For 10 point defects in crystals that contain aluminium, the maximum atomic spin moment and gap between filled and empty levels were calculated with PBE in VASP 6.6.1, and the results are collected in the table.

```
crystal     crystal structure                                      defect  max. spin moment of an atom (μB)  gap between filled and empty levels (eV)
AlAs              zinc blende         Al-on-As antisite, cell of 32 atoms                             0.149                                     0.000
AlGa2N3                P6_3mc                  Pb-doped, cell of 36 atoms                             0.165                                     0.000
Al3GaP4                 P-43m                 P vacancy, cell of 31 atoms                             0.168                                     0.000
ScAlN2                   P3m1                                    11.1% Cd                             0.184                                     0.000
Al2CdTe4                  I-4  Al vacancy (site 1 of 2), cell of 34 atoms                             0.234                                     0.313
Al4SbAs2P                  Pm           As interstitial, cell of 33 atoms                             0.243                                     0.075
GaAlN2                  P-4m2                  Ge-doped, cell of 32 atoms                             0.284                                     0.000
Al2Ga2SnO8               C2/m                                     4.17% P                             0.352                                     1.146
ScAlO3                    R32                                     16.7% F                             0.394                                     0.220
VCr2AlO6                   R3                  Ga-doped, cell of 40 atoms                             2.893                                     0.164
```

A mean gap between filled and empty levels of 0.510 eV is found for the 3 crystals that contain oxygen, against 0.055 eV for all other entries. Crystals with a larger maximum atomic spin moment tend to have a larger gap between filled and empty levels as well. Ge-doped GaAlN2 and the Al vacancy in Al2CdTe4 go against this tendency. The maximum atomic spin moment of Ge-doped GaAlN2 is larger (0.284 μB against 0.234 μB), while its gap between filled and empty levels is smaller: 0.000 eV against 0.313 eV. Ga-doped VCr2AlO6 is another exception: it has the larger maximum atomic spin moment (2.893 μB against 0.352 μB for Al2Ga2SnO8 with 4.17% P), yet its gap between filled and empty levels is smaller, at 0.164 eV compared with 1.146 eV.